### Point defects in crystals that contain titanium, calculated defect formation energy, density of states near the Fermi level and maximum shift of a host atom

Below are defect formation energy, density of states near the Fermi level and maximum shift of a host atom of 13 point defects in crystals that contain titanium, all computed with PBE in VASP 6.6.1.

| crystal | crystal structure | defect | defect formation energy (eV) | DOS within 0.4 eV of the Fermi level (states/eV per atom) | max. shift of a host atom (Å) |
|---|---|---|---|---|---|
| Ti | hcp | H interstitial, cell of 37 atoms | −0.41 | 1.2 | 0.042 |
| TiNbRu2 | P4/mmm | Ru-on-Ti antisite, cell of 32 atoms | 2.64 | 0.9 | 0.132 |
| TiAl2 | I4_1/amd | Ti-on-Al antisite (next to 8 Al and 4 Ti), cell of 24 atoms | 1.86 | 0.6 | 0.080 |
| Ti4Al2CN | P-3m1 | C vacancy, cell of 31 atoms | 2.85 | 0.5 | 0.065 |
| ZrTiSi2 | Pmc2_1 | Zr vacancy, cell of 31 atoms | 3.54 | 0.5 | 0.162 |
| ZrTi3Si4 | Pm | Zr-on-Ti antisite (site 2 of 3), cell of 32 atoms | −0.10 | 0.4 | 0.073 |
| Ti4CN3 | Cmmm | C-on-N antisite (site 1 of 2), cell of 32 atoms | 1.58 | 0.4 | 0.033 |
| HfTi2N3 | P-3m1 | Hf vacancy, cell of 23 atoms | 2.50 | 0.4 | 0.106 |
| HfTi6N7 | C2/m | Ti vacancy (site 2 of 3), cell of 27 atoms | 3.13 | 0.3 | 0.138 |
| Ti3CN2 | P-3m1 | C-on-N antisite, cell of 24 atoms | 1.55 | 0.3 | 0.017 |
| Ti2CN | R-3m | N-on-C antisite, cell of 28 atoms | −1.68 | 0.3 | 0.013 |
| TiAl6W | C2/m | H interstitial, cell of 25 atoms | 0.62 | 0.3 | 0.072 |
| Zr2HfTiN4 | Pmm2 | Zr-on-Ti antisite, cell of 32 atoms | −0.40 | 0.3 | 0.043 |

A higher defect formation energy tends to go with a larger maximum shift of a host atom. Against this tendency, the defect formation energy of the C vacancy in Ti4Al2CN exceeds that of the Ti-on-Al antisite in TiAl2 (2.85 eV against 1.86 eV), while its maximum shift of a host atom is smaller: 0.065 Å against 0.080 Å.

Another exception: the C-on-N antisite in Ti4CN3 has a higher defect formation energy than the Zr-on-Ti antisite in ZrTi3Si4 (1.58 eV against −0.10 eV) and still a smaller maximum shift of a host atom (0.033 Å against 0.073 Å). Of all entries, the Zr vacancy in ZrTiSi2 has the largest maximum shift of a host atom (0.162 Å) and the N-on-C antisite in Ti2CN the smallest (0.013 Å). Each defect is neutral, and its energy refers to exchange of atoms with the pure elements.